# Properties of crystals of space group P2/m: Debye temperature, density and longitudinal speed of sound

Using UPET, the Debye temperature, density and longitudinal speed of sound of 10 crystals of space group P2/m were calculated with PET-OMAD-S. The results are tabulated below. The mean atomic mass is not a calculated result. It follows directly from the chemical formula.

| crystal | elastic Debye temperature (K) | mean atomic mass (u) | density (g/cm³) | longitudinal speed of sound (km/s) |
|---|---|---|---|---|
| Li2YSbTe2Se2 | 233.78 | 79.7 | 5.26 | 3.5 |
| Cd8Se5S3 | 261.76 | 86.9 | 6.75 | 4.1 |
| TaNbSb4 | 314.82 | 126.8 | 9.50 | 4.5 |
| AgW3 | 283.06 | 164.8 | 17.24 | 4.5 |
| ScAlIn2N4 | 597.28 | 44.7 | 6.64 | 7.2 |
| Y4Sb2AsP | 306.04 | 88.1 | 5.72 | 4.8 |
| AlNiCu2 | 397.73 | 53.2 | 7.58 | 5.4 |
| TaW3 | 302.03 | 183.1 | 18.87 | 4.6 |
| Y6ScGaN8 | 572.08 | 47.5 | 5.93 | 7.1 |
| Cd6Te5Se | 197.91 | 116.0 | 7.34 | 3.4 |

At the top of the range in Debye temperature stands ScAlIn2N4 with 597.28 K. At the bottom stands Cd6Te5Se with 197.91 K. Where the longitudinal speed of sound is higher, the Debye temperature is usually higher too. Not all crystals follow this pattern. For TaW3, the longitudinal speed of sound is 4.6 km/s and thus higher than the 4.5 km/s of TaNbSb4, while the Debye temperature of TaW3 (302.03 K) is lower than that of TaNbSb4 (314.82 K). The mean Debye temperature is 231.15 K for the 3 crystals that contain selenium and 396.15 K for all others.

Calculations of this kind leave open whether all of these crystals can be made, and some of them exist only on paper.